We calculated the lattice parameter a and density of 11 crystals with the Heusler structure that contain rhodium with PBEsol as implemented in VASP, and the values are collected in the table.

```
crystal   a (Å)  density (g/cm³)
Al2CuRh  5.9420              7.0
LiGa2Rh  5.9897              7.7
MgAlRh2  6.0300              7.8
LiTiRh2  5.9393              8.3
TiInRh2  6.2534             10.0
CoNi2Rh  5.6847             10.1
MnRh2Ge  5.9952             10.3
VRh2Sn   6.2257             10.3
NiRh2Sn  6.1088             11.2
CdRh2Sn  6.3658             11.3
HfInRh2  6.3984             12.7
```

The density was highest for HfInRh2 (12.7 g/cm³) and lowest for Al2CuRh (7.0 g/cm³). In most cases, a higher density was accompanied by a larger lattice parameter a. For CoNi2Rh and LiGa2Rh, the relation was reversed: CoNi2Rh had the higher density (10.1 g/cm³, compared with 7.7 g/cm³), yet its lattice parameter a (5.6847 Å) was smaller than that of LiGa2Rh (5.9897 Å). Another exception concerned MnRh2Ge and TiInRh2. The density of MnRh2Ge, 10.3 g/cm³, was higher than the 10.0 g/cm³ of TiInRh2, whereas its lattice parameter a, 5.9952 Å, was smaller than the 6.2534 Å found for TiInRh2. Grouping the crystals showed that the 3 that contain tin had an average density of 10.9 g/cm³, while the remaining ones had an average of 9.2 g/cm³.